This section looks at 10 crystals that contain palladium. For each of them, the Fermi velocity and net spin moment per atom were calculated with LAK, using VASP. The crystal structures used here had been relaxed beforehand with a different method, PBE.

| crystal | structure | mean Fermi velocity (×10⁵ m/s) | net moment per atom (μB) |
|---|---|---|---|
| NiPd | R-3m | 6.649 | 0.585 |
| MnNiPdPt | Pmmm | 5.147 | 1.356 |
| CoPd | P-3m1 | 4.216 | 1.162 |
| FeCoPd | I4mm | 4.129 | 1.761 |
| NiPd | CsCl type | 3.986 | 0.583 |
| CoNiPd | I4mm | 3.443 | 1.046 |
| CoPd | WC type | 3.366 | 1.151 |
| NiPd | WC type | 3.032 | 0.597 |
| Ni3Pd | Cu3Au type | 2.959 | 0.733 |
| Ni2Pd | Immm | 2.930 | 0.675 |

Knowing the net spin moment per atom of a crystal here does not say much about its Fermi velocity.